**The density, transverse speed of sound and Young's modulus of crystals that contain yttrium**

We calculated the density, transverse speed of sound and Young's modulus of 18 crystals that contain yttrium. The calculations used SevenNet-0 and were run in SevenNet.

```
crystal         structure  density (g/cm³)  transverse speed of sound (km/s)  Young's modulus (GPa)
YPt3           Cu3Au type             15.9                               1.7                    123
YIr             CsCl type             11.5                               1.6                     83
YPb3           Cu3Au type             10.1                               0.9                     22
YNiSb        half-Heusler              6.9                               2.2                     87
La2LuY3O9              Cm              6.4                               2.7                    124
YScTaNbO8              C2              6.2                               3.0                    149
YScInN3              Imm2              6.1                               3.6                    206
YScTaNbO8              P2              5.9                               2.9                    130
LuYV2O8               I-4              5.7                               3.0                    141
Y3Sc2GaN6              Cm              5.4                               3.9                    208
YSc4InN6             C2/m              5.3                               4.2                    242
La2YCu3O6            C2/m              5.2                               2.2                     69
LaY2AlO6           Cmc2_1              5.2                               3.2                    135
Y3InP2N2           P4/mmm              5.1                               3.2                    134
LuYSi2O7               C2              5.0                               3.5                    157
Y3ScZrHfO10            Cm              5.0                               3.1                    131
NaYSeS                 Cm              3.8                               2.4                     56
YAl3           Cu3Au type              3.6                               2.9                     82
```

The Young's modulus and the transverse speed of sound tend to rise together. A higher Young's modulus usually comes with a higher transverse speed of sound. YPt3 and NaYSeS go against this. YPt3 has a higher Young's modulus (123 GPa against 56 GPa), yet its transverse speed of sound is lower (1.7 km/s against 2.4 km/s).

Likewise, YScTaNbO8 (C2) and Y3InP2N2 run against the tendency. For YScTaNbO8 (C2), the Young's modulus is 149 GPa and the transverse speed of sound is 3.0 km/s. For Y3InP2N2, the values are 134 GPa and 3.2 km/s. So YScTaNbO8 (C2) has the higher Young's modulus but the lower transverse speed of sound. The highest Young's modulus belongs to YSc4InN6, at 242 GPa. The lowest belongs to YPb3, at 22 GPa. Of the crystals in the table, 4 contain nitrogen. They average 198 GPa in Young's modulus. The remaining crystals average 106 GPa.